This table gives computed mean nearest-neighbour distance and formation energy for 16 crystals of space group Cm that contain nitrogen. The calculations used MACE-MPA-0+D3(BJ) as implemented in MACE.

```json
[
  {"crystal": "Y2Sc3AlN6", "mean nearest-neighbour distance (Å)": 2.191, "formation energy (eV/atom)": -1.79},
  {"crystal": "Y2Sc3InN6", "mean nearest-neighbour distance (Å)": 2.281, "formation energy (eV/atom)": -1.63},
  {"crystal": "YSc4In2N7", "mean nearest-neighbour distance (Å)": 2.247, "formation energy (eV/atom)": -1.41},
  {"crystal": "SiGeN2O", "mean nearest-neighbour distance (Å)": 1.715, "formation energy (eV/atom)": -1.24},
  {"crystal": "ScGaN2", "mean nearest-neighbour distance (Å)": 1.985, "formation energy (eV/atom)": -1.15},
  {"crystal": "NaLi2C3N3O3", "mean nearest-neighbour distance (Å)": 1.459, "formation energy (eV/atom)": -1.12},
  {"crystal": "YAl2Ga4InN8", "mean nearest-neighbour distance (Å)": 1.949, "formation energy (eV/atom)": -0.82},
  {"crystal": "Ga4N3Cl3", "mean nearest-neighbour distance (Å)": 1.961, "formation energy (eV/atom)": -0.66},
  {"crystal": "AlGaBN3", "mean nearest-neighbour distance (Å)": 1.710, "formation energy (eV/atom)": -0.65},
  {"crystal": "Ga2InN3", "mean nearest-neighbour distance (Å)": 1.974, "formation energy (eV/atom)": -0.38},
  {"crystal": "MgGe2SnN4", "mean nearest-neighbour distance (Å)": 1.915, "formation energy (eV/atom)": -0.26},
  {"crystal": "Ga2AsN", "mean nearest-neighbour distance (Å)": 2.086, "formation energy (eV/atom)": -0.23},
  {"crystal": "GePbN2O", "mean nearest-neighbour distance (Å)": 1.903, "formation energy (eV/atom)": -0.08},
  {"crystal": "In3AsPN", "mean nearest-neighbour distance (Å)": 2.316, "formation energy (eV/atom)": -0.07},
  {"crystal": "ZnGe2SnN4", "mean nearest-neighbour distance (Å)": 1.909, "formation energy (eV/atom)": -0.02},
  {"crystal": "CdGe2SnN4", "mean nearest-neighbour distance (Å)": 1.942, "formation energy (eV/atom)": 0.02}
]
```

In this set, the mean nearest-neighbour distance does not follow the formation energy in any clear way. At 0.02 eV/atom, CdGe2SnN4 shows the highest formation energy of the set. Y2Sc3AlN6 shows the lowest, with −1.79 eV/atom.